The values in this table are minimum optical phonon frequency and lattice parameter c for 8 crystals of space group I-42d that contain selenium, calculated in UPET at the PET-OMat-S level.

| crystal | min. optical phonon at Γ (cm⁻¹) | c (Å) |
|---|---|---|
| GaCuSe2 | 59.53 | 11.23 |
| AlCuSe2 | 56.81 | 11.12 |
| InCuSe2 | 53.91 | 11.80 |
| ScCuSe2 | 49.19 | 11.91 |
| GeSe2 | 46.31 | 9.53 |
| TlCuSe2 | 44.62 | 11.91 |
| InAgSe2 | 28.91 | 12.01 |
| AlAgSe2 | 27.23 | 11.10 |

- In this table there is no clear relation between the minimum optical phonon frequency and the lattice parameter c.
- The mean lattice parameter c is 11.59 Å for the 5 crystals that contain copper and 10.88 Å for all the others.
- The series AlCuSe2 11.12 Å, GaCuSe2 11.23 Å, InCuSe2 11.80 Å, TlCuSe2 11.91 Å changes one element down a group, and the lattice parameter c increases each time.